## Calculated surface energy and minimum direct gap of films that contain arsenic

This table holds surface energy and minimum direct gap of 17 films that contain arsenic, all worked out by calculation in Quantum ESPRESSO 7.5 with PBEsol.

| crystal | crystal structure | film | surface energy (J/m²) | minimum direct gap (eV) |
|---|---|---|---|---|
| GaInAsN(11-20) | P3m1 | 3.6 Å | -0.003 | 1.4 |
| Cd2AsCl(11-20) | P3m1 | 6.6 Å | 0.196 | 1.0 |
| BaSrHgAs2(11-20) | P3m1 | 9.2 Å | 0.393 | 0.8 |
| Ga3Sb2As(11-20) | P3m1 | 4.2 Å | 0.463 | 1.4 |
| In4AsP2N(11-20) | R3m | 8.1 Å | 0.471 | 0.8 |
| Na2Mg2SbAs(110) | Pmma | 4.5 Å | 0.509 | 1.0 |
| Al2Ga3Sb2As3(11-20) | R3m | 4.1 Å | 0.513 | 1.6 |
| AlIn2As3(100) | I-4m2 | 4.2 Å | 0.522 | 1.5 |
| Al2In2BAs5(010) | Cm | 4.0 Å | 0.523 | 1.6 |
| ZnGeAsP(11-20) | R3m | 3.9 Å | 0.577 | 1.3 |
| GaIn4As4P(010) | Imm2 | 8.4 Å | 0.581 | 0.8 |
| Ga5As3P2(010) | Cm | 3.9 Å | 0.605 | 1.8 |
| Al5AsP2N2(11-20) | R3m | 5.4 Å | 0.727 | 0.5 |
| Al2In3As2P3(010) | Cm | 6.1 Å | 0.760 | 0.8 |
| Al5As4P(100) | I-4m2 | 8.0 Å | 0.834 | 1.5 |
| GaB2As3(110) | Cmc2_1 | 5.4 Å | 0.960 | 1.0 |
| BAs(110) | zinc blende | 6.8 Å | 1.669 | 1.6 |

Knowing the surface energy of a crystal in this table says little about its minimum direct gap. For Ga3Sb2As(11-20) and In4AsP2N(11-20) the surface energy is nearly equal, 0.463 J/m² against 0.471 J/m², whilst the minimum direct gap is 1.4 eV against 0.8 eV. The surface energy ranges from -0.003 J/m² for GaInAsN(11-20) to 1.669 J/m² for BAs(110).